The table lists the elastic constant C11, elastic constant C44, elastic constant C13 and mean nearest-neighbour distance of 10 crystals that contain nickel. All values were calculated with PET-OMat-S in UPET 0.3.1.

| crystal | structure | C11 (GPa) | C44 (GPa) | C13 (GPa) | mean nearest-neighbour distance (Å) |
|---|---|---|---|---|---|
| Al2NiAgSn2 | P-6m2 | 98.97 | 7.2 | 41.32 | 2.66 |
| FeNiTeSe | P-6m2 | 103.34 | 12.0 | 56.08 | 2.55 |
| Co2NiCu3 | P-3m1 | 295.15 | 39.1 | 77.25 | 2.43 |
| Fe3Ni2Pt | P3m1 | 311.27 | 38.8 | 89.02 | 2.46 |
| AlNiO3 | R-3 | 289.59 | 24.4 | 105.94 | 1.90 |
| CdNi2O4 | I4_1/a | 192.17 | 61.4 | 114.84 | 1.97 |
| NiHg | P4/mmm | 116.60 | 59.2 | 119.60 | 2.73 |
| Nb3ZnNi | I4mm | 199.95 | 41.4 | 123.85 | 2.72 |
| InNi9Sn2 | P-6m2 | 117.75 | 70.7 | 127.62 | 2.48 |
| Ta3Ni4 | R-3 | 275.06 | 55.6 | 152.86 | 2.48 |

The elastic constant C13 is highest for Ta3Ni4 and lowest for Al2NiAgSn2. The two values are 152.86 GPa and 41.32 GPa. A higher elastic constant C44 usually goes with a higher elastic constant C13 in this table. Not all pairs follow the trend. Co2NiCu3 has a higher elastic constant C44 than AlNiO3 (39.1 GPa vs. 24.4 GPa). Its elastic constant C13 is lower, though: 77.25 GPa vs. 105.94 GPa.